In Quantum ESPRESSO 7.5, with LDA, the effective hole mass and effective electron mass were calculated for 8 crystals that contain sulfur, and the table reports the results. The crystal structures had been relaxed with r2SCAN+D3(BJ) before these calculations. Mean atomic masses in the table follow directly from the formulas and are not results of the calculations.

| crystal | structure | hole mass (mₑ) | mean atomic mass (u) | electron mass (mₑ) |
|---|---|---|---|---|
| In2SeS | Cm | 0.3 | 85.2 | 0.25 |
| Al2SeS | Cm | 0.5 | 41.2 | 0.45 |
| MoS2 | P6_3/mmc | 0.7 | 53.4 | 0.61 |
| Ag2C2SN2O | Pm | 0.8 | 39.5 | 0.70 |
| SiS2 | P4_2/nmc | 0.9 | 30.7 | 0.40 |
| SiGeS4 | I4_1/a | 0.9 | 38.2 | 0.33 |
| GeS2 | P4_2/nmc | 1.0 | 45.6 | 0.21 |
| WMoTe2S2 | Cm | 1.4 | 99.9 | 0.54 |

The largest effective electron mass in the table belongs to Ag2C2SN2O (0.70 mₑ), the smallest to GeS2 (0.21 mₑ). The effective hole mass gives no clear indication of the effective electron mass here.